## Formation energy, density and mean nearest-neighbour distance across crystals that contain nitrogen

The table below lists the formation energy, density and mean nearest-neighbour distance of 13 crystals that contain nitrogen, calculated with SevenNet-0 in SevenNet 0.13.0. Only the mean atomic mass stands apart from the calculated values, because it is determined by the formula.

```
crystal        structure  formation energy (eV/atom)  mean atomic mass (u)  density (g/cm³)  mean nearest-neighbour distance (Å)
Re2N            P6_3/mmc                       0.004                128.81            18.24                                 2.19
TaWN2                P-6                      -0.508                 98.20            14.76                                 2.07
HfTaN2                C2                      -1.401                 96.86            14.24                                 2.19
Ta5N6           P6_3/mcm                      -1.178                 89.89            13.29                                 2.16
Ta3NbN4               C2                      -0.993                 86.47            13.05                                 2.23
Hf2NbN3            P-3m1                      -1.537                 81.98            11.77                                 2.22
NbWCN               P3m1                      -0.237                 75.69            11.44                                 2.23
Y2TaN3O             Immm                      -1.756                 59.54             7.18                                 2.07
Sr2NCl              R-3m                      -1.478                 56.17             3.95                                 2.77
Na2AgN            P4/mmm                       0.205                 41.96             2.98                                 2.23
CuAg2SeC3S2N3         Cm                       0.178                 41.70             3.13                                 1.54
Si3Ge2SnN8            Pm                      -0.520                 32.88             4.44                                 1.79
Ge2SiN4               Cc                      -0.384                 32.77             4.98                                 1.79
```

The density is highest for Re2N, where it reaches 18.24 g/cm³, and lowest for Na2AgN, where it comes to 2.98 g/cm³. In most cases, a crystal with a higher mean atomic mass also has a higher density, though this should be read as a tendency rather than a strict rule. The tendency does not hold for Na2AgN and Ge2SiN4. With a higher mean atomic mass (41.96 u against 32.77 u), Na2AgN still has a lower density (2.98 g/cm³ against 4.98 g/cm³). The atoms of Na2AgN occupy more room than those of Ge2SiN4, at 23.38 Å³ per atom against 10.92 Å³. Because density equals mean atomic mass divided by volume per atom, this is why Na2AgN is less dense even though its atoms are heavier. Splitting the table into the 5 crystals that contain tantalum and those that do not, we find mean values of the density of 12.50 g/cm³ and 7.62 g/cm³ respectively.

Calculations of this kind do not tell us whether all of these crystals can actually be made, and some of them exist only on paper.